# Results for point defects in crystals that contain gallium: defect formation energy, outward shift of the neighbours and maximum shift of a host atom

The values in this table come from PET-MAD-S 1.6 calculations in UPET and cover the defect formation energy, outward shift of the neighbours and maximum shift of a host atom of 16 point defects in crystals that contain gallium.

| crystal | crystal structure | defect | defect formation energy (eV) | mean outward shift of neighbours (Å) | max. shift of a host atom (Å) |
|---|---|---|---|---|---|
| GaInN2 | P3m1 | N vacancy (next to 3 Ga and 1 In), cell of 35 atoms | 2.087 | -0.001 | 0.368 |
| Ga5BAs6 | Pmm2 | Ga vacancy (site 1 of 3), cell of 23 atoms | 3.385 | -0.168 | 0.331 |
| Ga2SbAs | P3m1 | As vacancy, cell of 35 atoms | 2.943 | -0.677 | 2.681 |
| Ga3In3As5P | R3 | As-on-Ga antisite, cell of 24 atoms | 1.955 | 0.102 | 0.165 |
| Ga2TeSe | – | Se-on-Te antisite, sheet, cell of 36 atoms | -0.599 | -0.048 | 0.068 |
| GaAlAs2 | R3m | As vacancy (next to 1 Al and 3 Ga), cell of 27 atoms | 3.924 | -0.188 | 0.357 |
| AlGaSe3 | R-3 | Ga vacancy, cell of 29 atoms | 2.786 | -0.029 | 0.274 |
| Al5GaSb6 | Pm | Ga-on-Al antisite (site 3 of 5), cell of 24 atoms | 0.060 | -0.001 | 0.007 |
| Ga4In2Sb3As3 | P3m1 | As-on-Sb antisite (site 2 of 3), cell of 36 atoms | -0.312 | -0.133 | 0.149 |
| AlGa2Sb3 | P3m1 | Sb vacancy (next to 3 Al and 1 Ga), cell of 23 atoms | 3.613 | 0.055 | 0.791 |
| GaIn2Sb3 | P3m1 | In vacancy (site 1 of 2), cell of 23 atoms | 2.628 | -0.322 | 0.335 |
| Al3Ga4Sb7 | Cm | Sb-on-Ga antisite (site 4 of 4), cell of 42 atoms | 1.612 | 0.203 | 0.207 |
| GaAlSb2 | P3m1 | Ga vacancy, cell of 35 atoms | 2.626 | -0.253 | 0.262 |
| AlGaSbP | R3m | Ga vacancy, −2.25% biaxial strain in the (0001) plane, cell of 27 atoms | 2.734 | -0.137 | 0.364 |
| Th2Ga | I4/mcm | Ga vacancy, cell of 23 atoms | 0.579 | -0.015 | 0.089 |
| YGa3Pt | I-4m2 | Ga vacancy (4-fold site), cell of 24 atoms | 0.164 | -0.571 | 0.574 |

Of all entries, the As vacancy in GaAlAs2 reaches the highest defect formation energy (3.924 eV), while the Se-on-Te antisite in Ga2TeSe shows the lowest (-0.599 eV). Ranking the crystals by maximum shift of a host atom and by defect formation energy gives broadly similar orders, with a larger maximum shift of a host atom usually meaning a higher defect formation energy. The Ga vacancy in YGa3Pt departs from this tendency: its maximum shift of a host atom is larger than that of the Ga vacancy in AlGaSe3 (0.574 Å against 0.274 Å), yet its defect formation energy is lower (0.164 eV against 2.786 eV).

The defect energies refer to neutral defects, with atoms exchanged with the pure elements.